Calculated values of band gap and effective hole mass for single layers that contain sulfur

This brief records the band gap and effective hole mass calculated for 8 single layers that contain sulfur. All values came from GLLB-SC calculations run in GPAW. All structures were taken from prior relaxations with r2SCAN+D3(BJ).

| crystal | band gap (eV) | hole mass (mₑ) |
|---|---|---|
| Hf2TiS6 | 1.433 | 0.266 |
| ZrHfTiS6 | 1.688 | 0.276 |
| ZrSeS | 1.742 | 0.269 |
| W2TeSe2S | 2.015 | 0.474 |
| Sb4Se3S3 | 2.039 | 0.361 |
| ZrS2 | 2.445 | 0.325 |
| ZnPS3 | 3.829 | 0.536 |
| GaS | 3.950 | 3.513 |

Where the effective hole mass was larger, the band gap was usually larger too. An exception appeared between W2TeSe2S and ZrS2. The effective hole mass was 0.474 mₑ for W2TeSe2S and 0.325 mₑ for ZrS2, but the band gap was 2.015 eV and 2.445 eV, so the band gap of W2TeSe2S was smaller. GaS had the largest effective hole mass, at 3.513 mₑ, and Hf2TiS6 the smallest, at 0.266 mₑ.